For 8 point defects in crystals that contain germanium, the change in volume per atom, distance to the site's neighbours and density of states near the Fermi level were computed with PBEsol using the unnamed plane-wave code, and the results are given in the table.

```
crystal      crystal structure                      defect  change in volume (%)  mean distance to neighbours (Å)  DOS within 0.4 eV of the Fermi level (states/eV per atom)
Ge5Sn3                      Pm                    8.33% Sb                   0.8                             2.73                                                       0.17
Si2Ge2SnC                   Cm                      25% Bi                   1.4                             2.35                                                       0.23
W3Si5Ge                   Fmm2                      20% In                   7.2                             2.72                                                       0.28
VW2Si3Ge3                   Cm  As-doped, cell of 27 atoms                   0.6                             2.66                                                       0.29
Ni3PtSi2Ge2                 Pm                    8.33% Cu                   0.7                             2.62                                                       0.32
BaAg2Ge2                I4/mmm                      25% Ga                   0.4                             2.65                                                       0.39
Hf5Ge3                P6_3/mcm  Ti-doped, cell of 32 atoms                  -0.6                             3.16                                                       0.52
Zr5Ge3                P6_3/mcm                      10% Ta                  -1.7                             3.19                                                       0.59
```

In most cases, a crystal with a higher density of states near the Fermi level than another has the smaller change in volume per atom of the two. Compared with Ge5Sn3 with 8.33% Sb, W3Si5Ge with 20% In has a higher density of states near the Fermi level (0.28 states/eV per atom versus 0.17 states/eV per atom) but a larger change in volume per atom (7.2 % versus 0.8 %), contrary to the general pattern.